The band gap and mean nearest-neighbour distance of 18 crystals that contain oxygen were calculated with PBEsol in VASP 6.6.1 and are tabulated below. The column for mean atomic mass reflects the formula alone, not the calculations.

| crystal | structure | band gap (eV) | mean atomic mass (u) | mean nearest-neighbour distance (Å) |
|---|---|---|---|---|
| Ba2SeO | P4/mmm | 1.4 | 92 | 3.0725 |
| Pr2O3 | P6/mmm | 0.0 | 66 | 2.3543 |
| MgZnO2 | Fd-3m | 2.6 | 30 | 2.1110 |
| La2Hf2O7 | Cmc2_1 | 4.0 | 68 | 2.1034 |
| Zr3PbO8 | Cmmm | 1.5 | 51 | 2.1026 |
| Y2GaTlO6 | R3 | 1.6 | 55 | 2.0771 |
| RbLi2CuO2 | I4mm | 2.4 | 32 | 2.0427 |
| CuAgO | Cmcm | 0.8 | 62 | 2.0084 |
| Sc2TaNbO8 | C222 | 2.3 | 41 | 1.9878 |
| VMnPb2O6 | Pmm2 | 0.0 | 62 | 1.9749 |
| YNbO4 | C2/m | 3.4 | 41 | 1.9654 |
| CuO | Cmce | 0.0 | 40 | 1.9616 |
| Y2TaNbO8 | C2 | 3.6 | 48 | 1.9593 |
| VAlO4 | Cmmm | 0.1 | 24 | 1.8667 |
| CrW2O9 | Cmmm | 0.0 | 47 | 1.8497 |
| LiMnPO4 | P-42_1m | 2.1 | 22 | 1.6864 |
| KNO2 | Imm2 | 2.4 | 21 | 1.6439 |
| SiO2 | I-4m2 | 5.8 | 20 | 1.6222 |

The mean atomic mass broadly follows the mean nearest-neighbour distance: crystals whose mean nearest-neighbour distance is larger mostly have a higher mean atomic mass. Although the mean nearest-neighbour distance of MgZnO2 is larger than that of VMnPb2O6 (2.1110 Å against 1.9749 Å), its mean atomic mass is lower (30 u against 62 u).